# Calculated lattice parameter a, transverse speed of sound and linear thermal expansion coefficient at 300 K of crystals with the Heusler structure

Below are lattice parameter a, transverse speed of sound and linear thermal expansion coefficient at 300 K of 6 crystals with the Heusler structure, all computed with PBEsol in VASP.

```
crystal,a (Å),transverse speed of sound (km/s),linear thermal expansion at 300 K (×10⁻⁶/K)
LuInPd2,6.619,1.87,14.1
ScAlCu2,6.133,3.05,13.8
Y2TlAg,7.335,1.88,13.1
HfZnCu2,6.086,2.08,12.4
NbAlCu2,6.042,2.39,10.7
TiAlRu2,6.025,3.46,7.1
```

- Lattice parameter a ranges from 6.025 Å for TiAlRu2 to 7.335 Å for Y2TlAg.
- Crystals with a larger linear thermal expansion coefficient at 300 K mostly have a larger lattice parameter a as well.
- Against this tendency, the linear thermal expansion coefficient at 300 K of LuInPd2 exceeds that of Y2TlAg (14.1 ×10⁻⁶/K against 13.1 ×10⁻⁶/K), while its lattice parameter a is smaller: 6.619 Å against 7.335 Å.
- The 3 entries that contain aluminium average 6.067 Å in lattice parameter a, against 6.680 Å for all other entries.